Calculated work function and density of states near the Fermi level for films that contain nitrogen

Calculations with LDA in Quantum ESPRESSO supplied the work function and density of states near the Fermi level shown for the 8 films that contain nitrogen in this table. All structures were first relaxed with PBEsol, and the properties were then calculated on those geometries.

```
crystal         crystal structure                     film  work function (eV)  DOS within 0.2 eV of the Fermi level (states/eV per atom)
TiMoN2(10-10)               P-3m1                    4.9 Å                 4.6                                                      0.522
TaNb3N4(10-10)                  –  10 Å, Ta at the surface                 4.3                                                      0.472
NbVN2(11-20)                P-6m2                    8.6 Å                 4.2                                                      0.587
TaMoCN(11-20)               P-6m2                   10.8 Å                 3.7                                                      0.463
TiN(110)                rock salt                    5.9 Å                 3.7                                                      0.496
Ti2NbN3(001)               I4/mmm                   19.2 Å                 3.6                                                      0.429
Ti3CN2(001)                I4/mmm                   12.7 Å                 3.3                                                      0.358
BaCaN(11-20)                    –   7 Å, Ba at the surface                 2.1                                                      0.444
```

The density of states near the Fermi level and the work function move largely in step, and a larger work function is found mostly among the crystals whose density of states near the Fermi level is higher. Among the crystals that break the pattern are NbVN2(11-20) and TiMoN2(10-10), where a higher density of states near the Fermi level for NbVN2(11-20) (0.587 states/eV per atom against 0.522 states/eV per atom) goes with a smaller work function (4.2 eV against 4.6 eV). The density of states near the Fermi level ranges from 0.358 states/eV per atom for Ti3CN2(001) to 0.587 states/eV per atom for NbVN2(11-20).